The table lists 17 tantalum vacancies with their density of states near the Fermi level and defect formation energy. All values were calculated with PBEsol in VASP.

| crystal | crystal structure | defect | DOS within 0.4 eV of the Fermi level (states/eV per atom) | defect formation energy (eV) |
|---|---|---|---|---|
| Ta3Nb | Fm-3m | Ta vacancy (next to 4 Nb and 4 Ta), cell of 31 atoms | 1.2 | 2.83 |
| Ta | bcc | Ta vacancy, cell of 31 atoms | 1.2 | 3.01 |
| CaTaFe4 | F-43m | Ta vacancy, cell of 23 atoms | 1.0 | 1.65 |
| TaNbW2 | P2/m | Ta vacancy, cell of 31 atoms | 0.7 | 3.88 |
| Ti2TaNbSi4 | Pmmm | Ta vacancy, cell of 31 atoms | 0.6 | 1.89 |
| HfTaSi2 | R-3m | Ta vacancy, cell of 27 atoms | 0.5 | 1.98 |
| Ta3SiC4 | P-43m | Ta vacancy, cell of 31 atoms | 0.5 | 3.94 |
| TaC | P6_3mc | Ta vacancy (site 1 of 3), cell of 35 atoms | 0.4 | 4.48 |
| LiTa2S4 | – | Ta vacancy, sheet, cell of 27 atoms | 0.3 | 5.07 |
| TiTaAl6 | Cmmm | Ta vacancy, cell of 31 atoms | 0.3 | 2.20 |
| Ta6AlSiC4 | P-6m2 | Ta vacancy (site 3 of 3), cell of 47 atoms | 0.3 | 4.52 |
| TiTaNbC3 | P3m1 | Ta vacancy, cell of 23 atoms | 0.3 | 5.99 |
| Ta2NbWC4 | P3m1 | Ta vacancy (site 1 of 2), cell of 31 atoms | 0.3 | 5.35 |
| ZrTaC2 | C2/m | Ta vacancy, cell of 31 atoms | 0.2 | 6.57 |
| Hf2Ta3C5 | Immm | Ta vacancy (site 2 of 2), cell of 29 atoms | 0.2 | 5.52 |
| Ta4NbN5 | P-6m2 | Ta vacancy (site 1 of 2), cell of 39 atoms | 0.2 | 3.92 |
| TaN | P-62m | Ta vacancy (6-fold site), cell of 35 atoms | 0.2 | 4.04 |

In general, a higher density of states near the Fermi level goes with a lower defect formation energy. Compare the Ta vacancy in Ta3SiC4 with the Ta vacancy in TiTaAl6. The density of states near the Fermi level is 0.5 states/eV per atom for the Ta vacancy in Ta3SiC4 and 0.3 states/eV per atom for the Ta vacancy in TiTaAl6. The defect formation energy is 3.94 eV for the Ta vacancy in Ta3SiC4 and 2.20 eV for the Ta vacancy in TiTaAl6, so it is higher for the crystal with the higher density of states near the Fermi level. The Ta vacancy in LiTa2S4 and the Ta vacancy in Ta4NbN5 form one more exception. The density of states near the Fermi level is higher for the Ta vacancy in LiTa2S4 (0.3 states/eV per atom) than for the Ta vacancy in Ta4NbN5 (0.2 states/eV per atom). The defect formation energy, however, is higher for the Ta vacancy in LiTa2S4. It is 5.07 eV, compared with 3.92 eV for the Ta vacancy in Ta4NbN5. The mean defect formation energy is 5.20 eV for the 7 crystals that contain carbon, and 3.05 eV for the others. We consider neutral defects only. Their energies assume that atoms are exchanged with the pure elements.